Calculated band gap and effective hole mass of crystals that contain tellurium

We calculate the band gap and effective hole mass of 6 crystals that contain tellurium with LDA+SOC in GPAW, and the following table reports the results. All structures enter these calculations after a prior relaxation with PBEsol. The column of mean atomic masses follows from the formulas and owes nothing to the calculations.

```
crystal           mean atomic mass (u)  band gap (eV)  hole mass (mₑ)
Zn3TeSe2 (I-4m2)                  80.3            0.6           0.138
ZnBeTeSe (P3m1)                   70.2            0.8           0.234
In2Te5 (I4/m)                    123.9            0.6           0.298
GaInTe5 (I-4)                    117.5            0.7           0.308
Mg3Te2S (P3m1)                    60.0            1.2           0.360
Mg3TeSe2 (I-4m2)                  59.7            1.7           0.433
```

- Mg3TeSe2 shows the largest effective hole mass in the table (0.433 mₑ), while Zn3TeSe2 shows the smallest (0.138 mₑ).
- As a rule, though not without exception, the crystals with the larger effective hole mass also show the larger band gap.
- One exception concerns In2Te5 and ZnBeTeSe: In2Te5 has the larger effective hole mass, 0.298 mₑ compared with 0.234 mₑ, but its band gap, 0.6 eV, is smaller than the 0.8 eV of ZnBeTeSe.